For 9 crystals that contain indium, we worked out the mean nearest-neighbour distance and formation energy. The method was WC, and the program was GPAW 26.7.0. The table shows the values.

```
crystal              mean nearest-neighbour distance (Å)  formation energy (eV/atom)
ScAlGaInO6 (R3)                                     1.96                     −2.5201
InAlN2 (P3m1)                                       1.95                     −0.6199
Al2InSi3C3N3 (P31m)                                 1.87                     −0.5951
LiIn2Rh (Heusler)                                   2.79                     −0.4518
In3As2P (P3m1)                                      2.59                     −0.2016
In2SbP (P3m1)                                       2.62                     −0.0887
InSb (zinc blende)                                  2.81                     −0.0839
InAgSn2 (P-6m2)                                     2.88                      0.0424
InBi (zinc blende)                                  2.90                      0.0439
```

The formation energy and the mean nearest-neighbour distance tend to rise together. A crystal with a higher formation energy usually has a larger mean nearest-neighbour distance too. Al2InSi3C3N3 and ScAlGaInO6 go against this trend. The formation energy of Al2InSi3C3N3 is higher (−0.5951 eV/atom against −2.5201 eV/atom). But its mean nearest-neighbour distance is smaller (1.87 Å against 1.96 Å). InBi has the highest formation energy in the table, at 0.0439 eV/atom. ScAlGaInO6 has the lowest formation energy, at −2.5201 eV/atom.